The table covers 6 crystals of space group I4/mmm that contain tellurium. Its columns give the band gap, lattice parameter a and density, computed with PBE in Quantum ESPRESSO 7.5. Bear in mind that the mean atomic mass is not a computed value. The formula fixes it.

```
crystal   band gap (eV)  mean atomic mass (u)  a (Å)  density (g/cm³)
Bi2TeO2             0.0                115.51   4.03             9.17
Sn4PbTe5            0.1                132.00   4.55             6.58
La2TeO2             2.0                 87.48   4.13             6.44
Ge2SnTe3            0.2                107.80   4.36             6.14
Sn5Te4S             0.0                113.60   4.47             6.02
Y2TeO2              1.0                 67.48   3.94             5.78
```

Here band gap and mean atomic mass mostly move in opposite directions. A larger band gap usually comes with a lower mean atomic mass. Sn4PbTe5 and Sn5Te4S break the pattern. With 0.1 eV against 0.0 eV, Sn4PbTe5 has the larger band gap. Its mean atomic mass of 132.00 u is higher than the 113.60 u of Sn5Te4S. Measured band gaps are usually larger than those calculated with PBE.